## Defect formation energy and outward shift of the neighbours of point defects in crystals that contain germanium: calculated values

We calculated the defect formation energy and outward shift of the neighbours of 12 point defects in crystals that contain germanium with PBEsol, using GPAW 26.7.0, and collected the results in the table below.

| crystal | crystal structure | defect | defect formation energy (eV) | mean outward shift of neighbours (Å) |
|---|---|---|---|---|
| Si4GeSn2C5 | P3m1 | Si vacancy (site 1 of 4), cell of 35 atoms | -1.1 | -0.17 |
| Si2GeSn | Pmm2 | Ge-on-Sn antisite (site 2 of 2), cell of 24 atoms | -0.2 | -0.13 |
| Si2Ge3Sn | I-4m2 | Ge-on-Si antisite, cell of 30 atoms | -0.1 | 0.04 |
| Ge7Sn | Amm2 | Sn-on-Ge antisite (site 5 of 5), cell of 32 atoms | 0.0 | 0.12 |
| SiGe3 | C2/m | Si-on-Ge antisite (site 2 of 2), +0.8% biaxial strain in the (100) plane, cell of 32 atoms | 0.1 | -0.04 |
| MnGeP2Se6 | – | Se vacancy, sheet, cell of 29 atoms | 0.6 | -0.33 |
| Ge3Te2S | Cm | S-on-Ge antisite (site 3 of 3), cell of 24 atoms | 1.2 | 0.05 |
| GeTe | R3m | Ge-on-Te antisite, −1.6% biaxial strain in the (0001) plane, cell of 32 atoms | 1.4 | -0.21 |
| SiGe | Imm2 | Si vacancy, −1% biaxial strain in the (001) plane, cell of 31 atoms | 2.3 | -0.26 |
| SiGe7 | Amm2 | Ge vacancy (site 2 of 5), cell of 31 atoms | 2.4 | -0.39 |
| Ca2Pd3Ge | R-3m | Ca-on-Ge antisite, cell of 24 atoms | 2.6 | 0.11 |
| Si3Ge3N8 | Pm | N vacancy (site 2 of 8), cell of 27 atoms | 3.3 | -0.09 |

The values gave no indication of a clear link between the defect formation energy and the outward shift of the neighbours. The extremes of the outward shift of the neighbours were 0.12 Å for the Sn-on-Ge antisite in Ge7Sn and -0.39 Å for the Ge vacancy in SiGe7.